**Table of crystals of three elements with their density and volume per atom**

Calculations with PBE+D3(BJ), run in VASP 6.6.1, provide the density and volume per atom of the 13 crystals of three elements in the table below. The formula alone fixes the mean atomic mass, so this column does not depend on the calculations.

| crystal | structure | density (g/cm³) | volume per atom (Å³) | mean atomic mass (u) |
|---|---|---|---|---|
| VAlS4 | P2/m | 3.32 | 17.2 | 34.4 |
| VSnS4 | P2/m | 4.23 | 19.5 | 49.6 |
| GaCuO2 | Cmmm | 5.41 | 12.7 | 41.3 |
| Cu3AgO8 | Amm2 | 5.55 | 10.6 | 35.5 |
| LaZrBr2 | R3m | 5.62 | 28.8 | 97.5 |
| TiIrBr6 | C2/c | 5.64 | 26.5 | 89.9 |
| AlAuBr4 | R-3m | 6.00 | 25.1 | 90.6 |
| MoSeS | Pc | 6.19 | 18.5 | 69.0 |
| Zr3Te4Se2 | P3m1 | 6.42 | 27.1 | 104.7 |
| VPt3S8 | P2/m | 7.08 | 17.4 | 74.4 |
| Mo2TeSe3 | P3m1 | 7.42 | 20.8 | 92.7 |
| Hf5Se8S2 | P3m1 | 7.42 | 23.7 | 105.9 |
| TaSeS | R3m | 8.16 | 19.8 | 97.3 |

Crystals with a higher density mostly have a higher mean atomic mass as well. The tendency does not hold for VPt3S8 and LaZrBr2. Although VPt3S8 has a higher density (7.08 g/cm³ against 5.62 g/cm³), its mean atomic mass is lower than that of LaZrBr2 (74.4 u against 97.5 u). Density divides the mean atomic mass by the volume per atom. The heavier atoms of LaZrBr2 raise the numerator, but its volume per atom of 28.8 Å³, against 17.4 Å³ for VPt3S8, raises the denominator even more, so LaZrBr2 is less dense. On average, the density is 7.12 g/cm³ for the 5 crystals that contain selenium and 5.36 g/cm³ for the rest.